# Computed shear modulus and elastic constant C12 of selected crystals that contain nitrogen

Using SIESTA with PBEsol+D3(BJ), the shear modulus and elastic constant C12 of 9 crystals that contain nitrogen were calculated, and they are listed in the following table.

| crystal | structure | shear modulus (GPa) | C12 (GPa) |
|---|---|---|---|
| Al2PN | P3m1 | 54 | 82 |
| Al3P2N | P3m1 | 49 | 65 |
| Ca2ZnN2 | I4/mmm | 49 | 56 |
| GaN | wurtzite | 101 | 125 |
| InAlN2 | P3m1 | 74 | 110 |
| MgGeN2 | R3m | 67 | 95 |
| MgSnN2 | P3m1 | 54 | 97 |
| AlGaPN | R3m | 57 | 60 |
| MgGeN2 | P3m1 | 68 | 99 |

- Crystals with a higher elastic constant C12 mostly have a higher shear modulus as well.
- Al2PN goes against this tendency: its elastic constant C12 is higher than that of AlGaPN (82 GPa against 60 GPa), yet its shear modulus is lower (54 GPa against 57 GPa).
- The elastic constant C12 ranges from 56 GPa for Ca2ZnN2 to 125 GPa for GaN.
- For the 3 crystals that contain phosphorus, the mean elastic constant C12 comes to 69 GPa. The remaining crystals have a mean of 97 GPa.